# Gap between filled and empty levels, outward shift of the neighbours, maximum shift of a host atom and maximum atomic spin moment for a set of point defects in crystals that contain sulfur

The table below lists the gap between filled and empty levels, outward shift of the neighbours, maximum shift of a host atom and maximum atomic spin moment of 8 point defects in crystals that contain sulfur, as calculated with rVV10 in the unnamed plane-wave code.

```json
[
  {"crystal": "P2S7", "crystal structure": "P-1", "defect": "P vacancy (site 1 of 2), cell of 35 atoms", "gap between filled and empty levels (eV)": 0.441, "mean outward shift of neighbours (Å)": -0.36, "max. shift of a host atom (Å)": 1.751, "max. spin moment of an atom (μB)": 0.292},
  {"crystal": "NiPS3", "crystal structure": "C2/m", "defect": "S-on-Ni antisite, cell of 30 atoms", "gap between filled and empty levels (eV)": 0.151, "mean outward shift of neighbours (Å)": 0.21, "max. shift of a host atom (Å)": 0.574, "max. spin moment of an atom (μB)": 1.197},
  {"crystal": "CoC2S2N2", "crystal structure": "C2/m", "defect": "Co vacancy, cell of 27 atoms", "gap between filled and empty levels (eV)": 0.000, "mean outward shift of neighbours (Å)": 0.22, "max. shift of a host atom (Å)": 0.385, "max. spin moment of an atom (μB)": 0.417},
  {"crystal": "CrSBr", "crystal structure": "Pmmn", "defect": "Cr vacancy, cell of 35 atoms", "gap between filled and empty levels (eV)": 0.037, "mean outward shift of neighbours (Å)": 0.10, "max. shift of a host atom (Å)": 0.250, "max. spin moment of an atom (μB)": 2.679},
  {"crystal": "MoTeS", "crystal structure": "P3m1", "defect": "S vacancy (site 3 of 4), cell of 35 atoms", "gap between filled and empty levels (eV)": 0.000, "mean outward shift of neighbours (Å)": 0.35, "max. shift of a host atom (Å)": 1.404, "max. spin moment of an atom (μB)": 0.404},
  {"crystal": "MnSbS3", "crystal structure": "R-3", "defect": "S vacancy, cell of 29 atoms", "gap between filled and empty levels (eV)": 0.221, "mean outward shift of neighbours (Å)": -0.06, "max. shift of a host atom (Å)": 0.397, "max. spin moment of an atom (μB)": 3.088},
  {"crystal": "Al3Ga5Se4S4", "crystal structure": "P3m1", "defect": "Ga-on-S antisite (site 2 of 4), cell of 48 atoms", "gap between filled and empty levels (eV)": 0.000, "mean outward shift of neighbours (Å)": 0.14, "max. shift of a host atom (Å)": 0.208, "max. spin moment of an atom (μB)": 0.143},
  {"crystal": "CrPS4", "crystal structure": "C2/m", "defect": "P-on-Cr antisite, cell of 36 atoms", "gap between filled and empty levels (eV)": 0.502, "mean outward shift of neighbours (Å)": 0.07, "max. shift of a host atom (Å)": 0.121, "max. spin moment of an atom (μB)": 2.598}
]
```

Of the crystals listed, the S vacancy in MoTeS has the largest outward shift of the neighbours (0.35 Å), while the P vacancy in P2S7 has the smallest outward shift of the neighbours (−0.36 Å). On the whole, a larger outward shift of the neighbours is accompanied by a smaller gap between filled and empty levels, though some exceptions occur. The trend does not hold for the S-on-Ni antisite in NiPS3 and the Cr vacancy in CrSBr: although the S-on-Ni antisite in NiPS3 has the larger outward shift of the neighbours of the two (0.21 Å against 0.10 Å), its gap between filled and empty levels of 0.151 eV is larger than the 0.037 eV of the Cr vacancy in CrSBr.